**Calculated lattice parameter b, mean nearest-neighbour distance and formation energy of crystals of space group Cmm2 that contain selenium**

Each of the 6 crystals of space group Cmm2 that contain selenium below appears with its lattice parameter b, mean nearest-neighbour distance and formation energy. The values come from calculations with PBE in GPAW.

| crystal | b (Å) | mean nearest-neighbour distance (Å) | formation energy (eV/atom) |
|---|---|---|---|
| In8Te6SeS | 12.034 | 2.92 | -0.3128 |
| Zn3Cd3Se2C2 | 8.228 | 2.28 | 0.3389 |
| CdHg3Te2Se2 | 9.120 | 2.75 | -0.2919 |
| ZnCd3Te2Se2 | 8.919 | 2.63 | -0.5353 |
| ZrHfTi2Se8 | 8.983 | 2.52 | -1.0768 |
| Rb2K2SeS4 | 9.525 | 2.80 | -0.6877 |

A larger mean nearest-neighbour distance usually goes with a larger lattice parameter b, although the trend is not strict. ZnCd3Te2Se2 and ZrHfTi2Se8 run against this trend: ZnCd3Te2Se2 has the larger mean nearest-neighbour distance (2.63 Å against 2.52 Å), yet its lattice parameter b is smaller, 8.919 Å against 8.983 Å. Of the crystals in the table, 3 contain cadmium. Their mean lattice parameter b is 8.756 Å, against 10.181 Å for the remainder. Of all entries, In8Te6SeS shows the largest lattice parameter b (12.034 Å), while Zn3Cd3Se2C2 shows the smallest (8.228 Å).